# Computed band gap and extinction coefficient at 589 nm of crystals of three elements

We calculated the band gap and extinction coefficient at 589 nm of 14 crystals of three elements with PBEsol, using VASP, and collected the results in the table below. The mean atomic mass was not a result of the calculations but followed from the chemical formula.

| crystal | band gap (eV) | mean atomic mass (u) | extinction coefficient at 589 nm |
|---|---|---|---|
| NbCo2Ag (Pm-3m) | 0.0 | 79.66 | 4.29 |
| Cu4TeSe5 (I4/m) | 0.0 | 77.66 | 4.10 |
| Ga8AgAu (C222) | 0.0 | 86.26 | 6.06 |
| BeGeP2 (I-42d) | 0.7 | 35.90 | 0.12 |
| Li3NbO4 (I-43m) | 4.0 | 22.22 | 0.00 |
| NdGaO3 (cubic perovskite) | 0.0 | 52.39 | 0.40 |
| CdGeP2 (P-4m2) | 0.0 | 61.75 | 0.69 |
| Mg3Cd5Si4 (P-43m) | 0.0 | 62.28 | 3.58 |
| Be8S7O (Imm2) | 2.6 | 19.53 | 0.00 |
| Cu4AuSn (C2) | 0.0 | 94.98 | 3.88 |
| MgW2O6 (P-31m) | 0.0 | 54.22 | 0.44 |
| AlCuTe2 (R3m) | 0.0 | 86.43 | 0.64 |
| BaW2O6 (P-31m) | 0.0 | 66.78 | 0.02 |
| Li3TaO4 (I-43m) | 4.4 | 33.22 | 0.00 |

Across the table, the mean atomic mass and the extinction coefficient at 589 nm mostly increased together. Against this tendency, the mean atomic mass of AlCuTe2 (86.43 u) exceeded that of Cu4TeSe5 (77.66 u), while the extinction coefficient at 589 nm of AlCuTe2, at 0.64, was lower than that of Cu4TeSe5, at 4.10. Averaged over the 6 crystals that contain oxygen, the extinction coefficient at 589 nm was 0.14. The remaining crystals averaged 2.92. It is known that band gaps from PBEsol tend to be smaller than measured band gaps.